This report covers 8 crystals of space group I4/mmm. For each of them I calculated the minimum optical phonon frequency and formation energy with PBEsol in the unnamed code, and the table gives the values.

```
crystal   min. optical phonon at Γ (cm⁻¹)  formation energy (eV/atom)
YIn4N5                              81.66                      −0.226
ZrW2N3                            −104.17                      −0.592
Ge2SnS3                            −96.32                      −0.323
LiMg2P2                           −118.41                      −0.380
BaMn2In2                            11.44                       0.198
Ti8Cr                              −86.71                       0.083
YSc4N5                              92.17                      −1.975
Ti2Pd                              156.98                      −0.465
```

I see no clear relation between minimum optical phonon frequency and formation energy in this table. The minimum optical phonon frequency ranges from −118.41 cm⁻¹ for LiMg2P2 to 156.98 cm⁻¹ for Ti2Pd.

In the table of phonon frequencies, I list imaginary frequencies as negative numbers. A negative entry therefore means that the structure is not stable in this form.